**Calculated elastic constant C44, density and elastic constant C33 for crystals that contain oxygen**

For each of 11 crystals that contain oxygen, the table gives the elastic constant C44, density and elastic constant C33 as calculated with MACE-MPA-0 in MACE 0.3.16.

\begin{tabular}{lrrrr}
\hline
crystal & structure & C44 (GPa) & density (g/cm³) & C33 (GPa) \\
\hline
Mg3Cu4O7 & R3m & 16.11 & 4.36 & 179.06 \\
Mg2ZnCuO4 & P4mm & 85.88 & 5.10 & 170.52 \\
KYCo2O6 & P4/mmm & 79.03 & 5.14 & 283.67 \\
Na2SnPbO4 & P-6m2 & 35.31 & 5.57 & 118.82 \\
MgRh4O8 & R3m & 25.02 & 5.84 & 135.11 \\
ZnCd2CuO4 & P3m1 & 15.14 & 6.02 & 162.65 \\
In2Cu2O5 & P6\_3/mmc & 27.15 & 6.12 & 132.88 \\
TiCd2SnO6 & R3 & 23.91 & 6.27 & 167.38 \\
Ba3ZrNb2O9 & P4/mmm & 61.85 & 6.28 & 282.39 \\
ScGaBi2O6 & R-3 & 40.77 & 7.79 & 170.48 \\
LiCuOs2O6 & R32 & 95.46 & 8.86 & 186.57 \\
\hline
\end{tabular}

I see no clear connection between the density and the elastic constant C44 of these crystals. TiCd2SnO6 and Ba3ZrNb2O9 have nearly the same density (6.27 g/cm³ and 6.28 g/cm³) but clearly different values of the elastic constant C44 (23.91 GPa and 61.85 GPa).